Here we look at 10 films with (11-20) faces that contain arsenic. For each one, the table gives the band gap, mean nearest-neighbour distance, ionisation energy and surface energy, calculated with PBEsol using the unnamed code.

| crystal | crystal structure | film | band gap (eV) | mean nearest-neighbour distance (Å) | ionisation energy (eV) | surface energy (J/m²) |
|---|---|---|---|---|---|---|
| In2AsP(11-20) | R3m | 8.5 Å | 1.049 | 2.56 | 5.08 | 0.59 |
| Al2GaAs3(11-20) | P3m1 | 10.0 Å | 0.676 | 2.44 | 5.21 | 0.77 |
| Al3InSb3As(11-20) | R3m | 8.7 Å | 0.500 | 2.57 | 4.69 | 0.84 |
| AlIn2Sb2As(11-20) | P3m1 | 6.6 Å | 0.280 | 2.65 | 4.90 | 0.46 |
| Ga3In2As5(11-20) | R3m | 4.1 Å | 1.508 | 2.44 | 5.21 | 0.48 |
| CdGeAsP(11-20) | R3m | 8.1 Å | 0.203 | 2.41 | 4.85 | 0.31 |
| ZnInAsTe(11-20) | R3m | 6.4 Å | 0.674 | 2.52 | 5.04 | 0.48 |
| Ga5AsP4(11-20) | R3m | 3.9 Å | 1.712 | 2.30 | 5.51 | 0.66 |
| AlGa2SbAs2(11-20) | P3m1 | 4.1 Å | 1.464 | 2.44 | 5.22 | 0.53 |
| SrMg2As2(11-20) | P-3m1 | 4.4 Å | 1.398 | 2.68 | 4.37 | 0.78 |

The band gap runs from 0.203 eV for CdGeAsP(11-20) up to 1.712 eV for Ga5AsP4(11-20). There is a tendency here: a larger band gap usually goes along with a higher ionisation energy.

The trend is not followed by SrMg2As2(11-20) and AlIn2Sb2As(11-20). The band gap of SrMg2As2(11-20) is larger (1.398 eV, against 0.280 eV for AlIn2Sb2As(11-20)), while the ionisation energy of SrMg2As2(11-20), at 4.37 eV, is lower than the 4.90 eV of AlIn2Sb2As(11-20). If you take only the 4 crystals that contain gallium, their band gap averages 1.340 eV, compared with 0.684 eV for the rest.